### Calculated surface energy and maximum atomic spin moment for films with (001) faces that contain sulfur

Here are 6 films with (001) faces that contain sulfur with their surface energy and maximum atomic spin moment. The values come from PBEsol calculations run in VASP.

| crystal | crystal structure | film | surface energy (J/m²) | max. spin moment of an atom (μB) |
|---|---|---|---|---|
| Cr3S4(001) | C2/m | 15.5 Å | 1.549 | 2.95 |
| Mn2ZnS3(001) | Immm | 10.7 Å | 0.766 | 4.08 |
| CoS2(001) | Pa-3 | 5.4 Å | 0.635 | 0.80 |
| MnS2(001) | Fd-3m | 7.0 Å | 0.598 | 2.67 |
| GaMo4S8(001) | F-43m | 4.8 Å | 0.573 | 0.09 |
| RbFeS2(001) | C2/c | 9.5 Å | 0.554 | 2.03 |

Crystals with a higher surface energy mostly have a larger maximum atomic spin moment as well, though not in every case. Cr3S4(001) and Mn2ZnS3(001) go against this. Cr3S4(001) has the higher surface energy of the two (1.549 J/m² against 0.766 J/m²), yet its maximum atomic spin moment is smaller: 2.95 μB against 4.08 μB. The surface energy runs from 0.554 J/m² for RbFeS2(001) up to 1.549 J/m² for Cr3S4(001).